# Computed density and lattice parameter a of some crystals with the half-Heusler structure that contain ruthenium

The table below lists the density and lattice parameter a of 8 crystals with the half-Heusler structure that contain ruthenium, as calculated with LDA in GPAW.

| crystal | density (g/cm³) | a (Å) |
|---|---|---|
| ZrRuSb | 8.68 | 6.2163 |
| NbRuBi | 11.33 | 6.1823 |
| TaRuSb | 11.97 | 6.0741 |
| NbRuSb | 9.36 | 6.0733 |
| NbRuAs | 8.88 | 5.8581 |
| NbRuP | 7.88 | 5.7441 |
| AlCoRu | 7.06 | 5.6023 |
| AlCuRu | 7.41 | 5.5590 |

The largest lattice parameter a in the table belongs to ZrRuSb, at 6.2163 Å, and the smallest to AlCuRu, at 5.5590 Å. On the whole, the lattice parameter a is larger where the density is higher, though the tendency is not without exceptions.

Compare TaRuSb with ZrRuSb. The density of TaRuSb is 11.97 g/cm³, that of ZrRuSb 8.68 g/cm³, and yet the lattice parameter a of TaRuSb (6.0741 Å) is smaller than that of ZrRuSb (6.2163 Å). Along NbRuP 5.7441 Å, NbRuAs 5.8581 Å, NbRuSb 6.0733 Å, NbRuBi 6.1823 Å, where one element moves down its group while the rest stay the same, the lattice parameter a increases step by step. Averaged over the 3 crystals that contain antimony, the lattice parameter a is 6.1212 Å. Over the remaining crystals it is 5.7892 Å.